Using VASP, the density and formation energy were calculated at the rev-vdW-DF2 level for 8 crystals of three elements, and the values are summarised in the following table. Unlike the other columns, the mean atomic mass is obtained from the formula rather than from the calculations.

\begin{tabular}{lrrrr}
\hline
crystal & structure & density (g/cm³) & mean atomic mass (u) & formation energy (eV/atom) \\
\hline
Mo2Te3S & P-3m1 & 7.2 & 101.13 & -0.399 \\
WSiC2 & P3m1 & 8.4 & 58.99 & 0.217 \\
HfSiC2 & P6\_3mc & 7.3 & 57.65 & -0.068 \\
ZrGeO3 & I4/m & 4.4 & 42.37 & -2.515 \\
GaBN2 & Aem2 & 4.1 & 27.14 & -0.685 \\
SiP2C & Pmn2\_1 & 2.9 & 25.51 & 0.369 \\
B3AsN2 & R32 & 2.8 & 22.56 & -0.536 \\
B3PN2 & C2/m & 2.3 & 15.24 & -0.578 \\
\hline
\end{tabular}

The density and the mean atomic mass broadly increase together across the table. The comparison of WSiC2 with Mo2Te3S runs counter to this trend. Although WSiC2 has the higher density of the two (8.4 g/cm³ against 7.2 g/cm³), its mean atomic mass is lower (58.99 u against 101.13 u). The volume per atom of Mo2Te3S, 23.34 Å³, exceeds that of WSiC2, 11.63 Å³, by enough to outweigh its heavier atoms, so Mo2Te3S is the less dense crystal. Of the crystals in the table, 3 contain boron. Their mean density is 3.1 g/cm³, whereas the remaining crystals average 6.0 g/cm³. WSiC2 shows the highest density (8.4 g/cm³) and B3PN2 the lowest (2.3 g/cm³). Mo2Te3S and HfSiC2 have almost the same density (7.2 g/cm³ and 7.3 g/cm³) but clearly different values of the mean atomic mass (101.13 u and 57.65 u).